**Computed surface energy and mean nearest-neighbour distance of films with (110) faces**

We report the surface energy and mean nearest-neighbour distance of 19 films with (110) faces. All values were obtained from PET-OMat-S calculations performed with UPET 0.3.1.

```
crystal        crystal structure    film  surface energy (J/m²)  mean nearest-neighbour distance (Å)
NaBi(110)                 P4/mmm   7.2 Å                  0.379                                3.409
KCl(110)               CsCl type  10.9 Å                  0.181                                3.280
CsTlICl(110)                P4mm  10.6 Å                  0.064                                3.212
LiPb(110)              CsCl type   7.6 Å                  0.445                                3.062
ScAg(110)              CsCl type   7.2 Å                  1.034                                2.907
NaCl(110)              rock salt   7.9 Å                  0.307                                2.729
InAs(110)            zinc blende  10.9 Å                  0.451                                2.666
NiAu(110)                 P4/mmm   4.2 Å                  1.337                                2.594
FeNiPt2(110)                Pmmm   4.3 Å                  1.655                                2.574
WSi2(110)                 I4/mmm   4.6 Å                  2.084                                2.528
FeNi2Pt(110)                Pmmm   8.4 Å                  1.786                                2.513
NbP(110)                  I4_1md  10.6 Å                  2.157                                2.499
Al4Ni3Pt(110)             P4/mmm   6.1 Å                  1.397                                2.489
RuMoSi(110)         half-Heusler  10.2 Å                  2.294                                2.459
Nb3Co2Mo(110)               Fmm2   4.2 Å                  2.413                                2.435
CoSi2(110)                P4/mmm   7.6 Å                  1.041                                2.289
GdN(110)               rock salt   7.0 Å                  1.479                                2.250
AlN(110)             zinc blende   7.7 Å                  2.290                                1.853
SiO2(110)                 rutile   8.9 Å                  1.180                                1.747
```

The data indicate an inverse tendency: where the mean nearest-neighbour distance is larger, the surface energy is mostly lower. One departure from the trend concerns NbP(110) and SiO2(110): the mean nearest-neighbour distance of NbP(110) is larger (2.499 Å versus 1.747 Å), yet its surface energy (2.157 J/m²) is higher than that of SiO2(110) (1.180 J/m²). Of all entries, Nb3Co2Mo(110) shows the highest surface energy, 2.413 J/m², whereas the surface energy of CsTlICl(110), 0.064 J/m², is the lowest. The 3 crystals that contain chlorine have a mean surface energy of 0.184 J/m², compared with 1.464 J/m² for the remaining entries.